For 10 crystals of space group P4/mmm that contain sulfur, the table gives density and lattice parameter a as calculated with r2SCAN+rVV10 in VASP. The mean atomic mass follows directly from each formula.

```
crystal  density (g/cm³)  mean atomic mass (u)   a (Å)
Pb4Se3S             8.03                137.22  4.3108
Cd4Se3S             6.75                 89.83  3.9711
YPbPS               6.15                 89.78  4.0858
NaBiS2              5.47                 74.02  4.0409
GaCuS2              5.29                 49.35  3.5456
Ge2SeS              5.13                 64.07  3.8857
Ba2SO               4.86                 80.68  4.2719
Sr2SO               4.06                 55.82  4.0101
Mg2SO               2.94                 24.17  3.3950
Ca2SO               2.82                 32.05  3.7626
```

The lattice parameter a ranges from 3.3950 Å for Mg2SO to 4.3108 Å for Pb4Se3S. A higher mean atomic mass tends to go with a larger lattice parameter a. Compare Cd4Se3S with NaBiS2: mean atomic mass 89.83 u against 74.02 u, lattice parameter a 3.9711 Å against 4.0409 Å. The mean atomic mass of Cd4Se3S is higher, and still its lattice parameter a is smaller.